In the following table, 9 crystals that contain nitrogen are compared by their band gaps, as calculated with SCAN in VASP. Before these calculations, all structures had been relaxed using PBE. Values of the mean atomic mass come from the chemical formula alone and are not outputs of the calculations. From calculations alone, it cannot be told whether all of these crystals can be made, and a number of them exist only on paper.

| crystal | band gap (eV) | mean atomic mass (u) |
|---|---|---|
| Ta2NbCN2 (P3m1) | 0.0 | 82 |
| In4As2PN (Pm) | 0.0 | 82 |
| Nb4SiCN2 (C2/m) | 0.0 | 55 |
| BiNO4 (I4_1/amd) | 2.9 | 48 |
| ScInN2 (Amm2) | 1.2 | 47 |
| ScAl2InN4 (Pmm2) | 1.6 | 34 |
| MgAl2N2 (R-3m) | 0.9 | 21 |
| ScAlN2O8 (C2) | 4.4 | 19 |
| Si2CN4 (Aea2) | 4.9 | 18 |

A higher mean atomic mass tends to go with a smaller band gap, although the relation is not strict. The tendency does not hold for BiNO4 and MgAl2N2: BiNO4 has the higher mean atomic mass of the two, 48 u against 21 u, but its band gap, 2.9 eV, is larger than that of MgAl2N2, 0.9 eV.